For 12 crystals that contain fluorine, the table gives the maximum zone-centre phonon frequency without LO shift and effective electron mass as PBEsol calculations in Quantum ESPRESSO yield them.

| crystal | max. phonon at Γ, no LO shift (cm⁻¹) | electron mass (mₑ) |
|---|---|---|
| MgCd2F6 (P-3m1) | 441.7 | 0.447 |
| BeCdF4 (Cmmm) | 736.7 | 0.518 |
| CsCaF3 (cubic perovskite) | 362.4 | 0.442 |
| YHF2 (P4/mmm) | 1359.2 | 1.810 |
| Ca3PF3 (Pm-3m) | 406.3 | 0.631 |
| Li2ZnCdF6 (R3) | 452.6 | 0.527 |
| NaSbF6 (Fm-3m) | 628.4 | 0.913 |
| KCaF3 (cubic perovskite) | 425.3 | 0.557 |
| RbSbF6 (R-3) | 614.3 | 0.868 |
| Ca3NF3 (Pm-3m) | 365.9 | 0.474 |
| CsSrF3 (cubic perovskite) | 347.1 | 0.456 |
| BaLiTeF (P4/nmm) | 367.4 | 0.480 |

The maximum zone-centre phonon frequency without LO shift ranges from 347.1 cm⁻¹ for CsSrF3 to 1359.2 cm⁻¹ for YHF2. Crystals with a higher maximum zone-centre phonon frequency without LO shift tend to have a larger effective electron mass as well. Compare MgCd2F6 with BaLiTeF: the maximum zone-centre phonon frequency without LO shift of MgCd2F6, 441.7 cm⁻¹, exceeds that of BaLiTeF, 367.4 cm⁻¹, yet the effective electron mass of MgCd2F6, 0.447 mₑ, is smaller than the 0.480 mₑ of BaLiTeF. A further exception involves BeCdF4 and Ca3PF3. The maximum zone-centre phonon frequency without LO shift of BeCdF4 is higher than that of Ca3PF3 (736.7 cm⁻¹ versus 406.3 cm⁻¹), but the effective electron mass of BeCdF4, at 0.518 mₑ, is smaller than the 0.631 mₑ of Ca3PF3.